For 12 crystals that contain silicon, the table gives the Young's modulus and bulk modulus as calculated with r2SCAN in the unnamed plane-wave code.

| crystal | Young's modulus (GPa) | bulk modulus (GPa) |
|---|---|---|
| TaSi2 (P6/mmm) | 145 | 174.95 |
| Si7Ge8Sn (F-43m) | 141 | 79.18 |
| CoSi2 (I4/mmm) | 230 | 188.58 |
| LiCoIrSi (R-3m) | 323 | 217.07 |
| Si3Ge4Sn (P-43m) | 131 | 74.84 |
| TiSiO4 (F-43m) | 77 | 121.56 |
| Si3CO8 (C2) | 111 | 38.48 |
| NiRuSi (half-Heusler) | 24 | 209.72 |
| ZnSiO3 (R-3) | 206 | 215.03 |
| SiGe3O8 (P2/m) | 408 | 265.74 |
| SiGe2Sn (Cm) | 117 | 68.29 |
| Nb4Si2CN (P-3m1) | 263 | 217.82 |

With 408 GPa, SiGe3O8 has the highest Young's modulus of all, while the Young's modulus of NiRuSi, 24 GPa, is the lowest in the table. Crystals with a higher Young's modulus tend to have a higher bulk modulus as well, though not without exception. Si7Ge8Sn and NiRuSi depart from this pattern. The Young's modulus is higher for Si7Ge8Sn (141 GPa) than for NiRuSi (24 GPa), yet the bulk modulus of Si7Ge8Sn, at 79.18 GPa, is lower than the 209.72 GPa found for NiRuSi.